**Computed values for crystals that contain lanthanum: density and elastic constant C33**

The table lists the density and elastic constant C33 of 10 crystals that contain lanthanum. The values were calculated with PET-OMat-S in UPET 0.3.1.

| crystal | structure | density (g/cm³) | C33 (GPa) |
|---|---|---|---|
| LaPd3Pt2 | P6/mmm | 12.415 | 261.37 |
| LaRu3Pb2 | P6/mmm | 11.100 | 239.80 |
| La2Ir2I | P6_3/mmc | 8.883 | 70.42 |
| LaRuBi2O6 | R3 | 8.141 | 109.69 |
| LaMnCoGe2 | I-4m2 | 7.331 | 129.31 |
| La2ZnSiO6 | P4/mmm | 6.720 | 303.59 |
| La6AlSb | P4/mmm | 6.537 | 64.10 |
| LaScGaN3 | P3m1 | 6.264 | 295.47 |
| La2O3 | P-4m2 | 5.731 | 166.88 |
| La4TiAs4C | P-6m2 | 4.694 | 81.65 |

LaPd3Pt2 has the highest density in the table (12.415 g/cm³). The lowest belongs to La4TiAs4C (4.694 g/cm³). Knowing the density of a crystal in this table says little about its elastic constant C33. Calculations of this kind do not show whether all of these crystals can be made. Some of them exist only on paper.